This table covers 8 crystals that contain arsenic. Their density, volume per atom and formation energy were obtained from calculations with PBEsol in VASP. The column for mean atomic mass reflects only the formula of each crystal, not any calculated property.

| crystal | structure | mean atomic mass (u) | density (g/cm³) | volume per atom (Å³) | formation energy (eV/atom) |
|---|---|---|---|---|---|
| Ga2InAs3 | Pm | 79.84 | 5.414 | 24.486 | -0.2544 |
| Al3In5Sb4As2P2 | Cm | 84.62 | 4.966 | 28.297 | -0.1478 |
| Cu3AsSe4 | P-43m | 72.68 | 5.726 | 21.076 | -0.1265 |
| Al3AsS3 | R3m | 36.01 | 3.147 | 18.996 | -0.1218 |
| SbAsTe2S | R3m | 96.79 | 6.152 | 26.123 | 0.0336 |
| InB3As2N2 | P3m1 | 40.64 | 5.499 | 12.273 | 0.1202 |
| ZnSnAsN | R3m | 68.25 | 6.049 | 18.737 | 0.1481 |
| Ru6GeAs | R-3m | 94.25 | 11.314 | 13.832 | 0.1875 |

In most pairs of crystals, the one whose volume per atom is larger has the lower formation energy. Take SbAsTe2S and Cu3AsSe4. The volume per atom of SbAsTe2S is larger, 26.123 Å³ against 21.076 Å³, but its formation energy, 0.0336 eV/atom, is higher than that of Cu3AsSe4, -0.1265 eV/atom. Of all entries, the highest formation energy belongs to Ru6GeAs (0.1875 eV/atom) and the lowest formation energy to Ga2InAs3 (-0.2544 eV/atom). Al3AsS3 and ZnSnAsN have nearly the same volume per atom (18.996 Å³ and 18.737 Å³) but clearly different values of the formation energy, at -0.1218 eV/atom and 0.1481 eV/atom.